Crystals that contain nitrogen, computed band gaps

For 11 crystals that contain nitrogen, the band gaps were calculated in the unnamed plane-wave code with r2SCAN+rVV10. The results are tabulated here. The mean atomic mass is not a calculated result. It follows from the formula.

| crystal | structure | band gap (eV) | mean atomic mass (u) |
|---|---|---|---|
| Al2GaN3 | Imm2 | 3.82 | 27.6 |
| AlN | Cmcm | 3.35 | 20.5 |
| MgGeN2 | Pna2_1 | 3.34 | 31.2 |
| LaN | P4/nmm | 1.71 | 76.5 |
| LaN | P6_3mc | 1.40 | 76.5 |
| GaN | rock salt | 1.20 | 41.9 |
| GaN | Cmcm | 1.19 | 41.9 |
| CaZrN2 | R-3m | 0.80 | 39.8 |
| LaN | CsCl type | 0.00 | 76.5 |
| TaN | P-62m | 0.00 | 97.5 |
| TaN | rock salt | 0.00 | 97.5 |

Where the mean atomic mass is higher, the band gap is usually smaller. LaN (P4/nmm) has a higher mean atomic mass than CaZrN2 (76.5 u against 39.8 u). Its band gap is nevertheless larger: 1.71 eV against 0.80 eV.